## Density of states near the Fermi level, formation energy, degree of spin polarisation near the Fermi level and net spin moment per atom of crystals of space group P4/mmm

The density of states near the Fermi level, formation energy, degree of spin polarisation near the Fermi level and net spin moment per atom given here for 12 crystals of space group P4/mmm are results of PBE calculations carried out with Quantum ESPRESSO.

```
crystal,DOS within 0.2 eV of the Fermi level (states/eV per atom),formation energy (eV/atom),degree of spin polarisation (%),net moment per atom (μB)
LaCrSO2,0.36,-1.9725,91.9,0.59
NiPd,1.69,0.0271,77.9,0.53
CoCuHg2,1.07,0.3801,67.8,0.34
MnNi6Pt,1.41,-0.0748,55.3,0.94
BaTi3O6,0.37,-2.6579,54.3,0.17
Mn3Zn2Al,0.72,-0.0577,48.7,1.40
TiFe2Mo,0.83,-0.0890,43.7,0.48
Mn6Co2CN,0.95,-0.0101,42.9,1.87
Mn6SiGeC2,0.65,-0.1461,36.2,0.58
Ca2VMnO6,0.21,-2.5035,28.7,0.28
Sr2NiOsO6,0.55,-1.7037,26.8,0.35
SrFeNO2,0.43,-1.2085,2.6,0.43
```

The formation energy mostly increases along with the density of states near the Fermi level. An exception is MnNi6Pt: its density of states near the Fermi level is higher than that of Mn6Co2CN (1.41 states/eV per atom against 0.95 states/eV per atom), yet its formation energy is lower (-0.0748 eV/atom against -0.0101 eV/atom). CoCuHg2 has the highest formation energy of the table, 0.3801 eV/atom, and BaTi3O6 the lowest, -2.6579 eV/atom.